### Computed electron affinity, ionisation energy and band gap for films that contain yttrium

What follows is a table of 7 films that contain yttrium with their electron affinity, ionisation energy and band gap, each value calculated with LDA in VASP. The geometries come from an earlier relaxation with PBEsol, not from these calculations.

```
crystal,crystal structure,film,electron affinity (eV),ionisation energy (eV),band gap (eV)
Y2O3(0001),R-3c,10.0 Å,1.4,3.923,2.520
Y2Si2O7(110),C2/m,16.1 Å,2.5,6.675,4.157
Y2SO2(11-20),P-3m1,3.8 Å,2.7,5.236,2.562
YSc3InN5(110),I4mm,6.9 Å,3.0,3.848,0.806
Y2Sc2InN5(010),Immm,9.3 Å,3.4,3.998,0.648
Y2TeO2(100),I4/mmm,3.9 Å,3.5,4.697,1.180
YTaO4(010),P2/c,16.3 Å,3.9,7.918,4.003
```

No crystal in the table has a band gap above that of Y2Si2O7(110), which is 4.157 eV, or below that of Y2Sc2InN5(010), which is 0.648 eV. The band gap and the ionisation energy broadly go together here, so that a larger band gap usually comes with a higher ionisation energy. Y2O3(0001) and Y2Sc2InN5(010) go against the trend. With a band gap of 2.520 eV, Y2O3(0001) lies above Y2Sc2InN5(010) at 0.648 eV, while its ionisation energy is lower, at 3.923 eV against 3.998 eV.